### Calculated band gaps of crystals with the wurtzite structure

This table holds calculated band gaps for 9 crystals with the wurtzite structure. I ran the calculations in FLEUR at the PBEsol level. For the structures I relied on a prior relaxation with r2SCAN. I did not calculate the mean atomic mass. It follows directly from the formula of each crystal.

```
crystal,mean atomic mass (u),band gap (eV)
MgTe,76,2.342
GaP,50,1.280
CdO,64,0.000
CdS,72,1.025
CdTe,120,0.588
CdSe,96,0.482
PtS,114,0.000
MnO,35,0.000
HgTe,164,0.000
```

For CdO 0.000 eV, CdS 1.025 eV, CdSe 0.482 eV, CdTe 0.588 eV, I find the band gap going up at some steps and down at others. The band gap and the mean atomic mass do not appear to be related in any clear way here.